# Crystals that contain sulfur: volume per atom, band gap and density

10 crystals that contain sulfur were calculated with r2SCAN+rVV10+SOC in the unnamed plane-wave code. The table gives their volume per atom, band gap and density.

```
crystal    structure  volume per atom (Å³)  band gap (eV)  density (g/cm³)
InGe2BiS5       P3m1                  22.4            0.0            5.184
Bi2Te2S         R-3m                  31.7            0.3            7.390
ScInS2      P6_3/mmc                  22.1            0.6            4.202
WSeS           P-6m2                  19.3            0.8            8.437
ZnPbS2         P-6m2                  27.6            0.8            5.067
MoS2        P6_3/mmc                  18.1            1.0            4.902
WS2         P6_3/mmc                  18.1            1.1            7.580
ZrHfS4          P2/m                  22.6            1.2            4.875
InS         P6_3/mmc                  26.4            1.3            4.618
HfS2       CdI2 type                  22.3            1.3            6.011
```

Density and band gap look unrelated across these entries.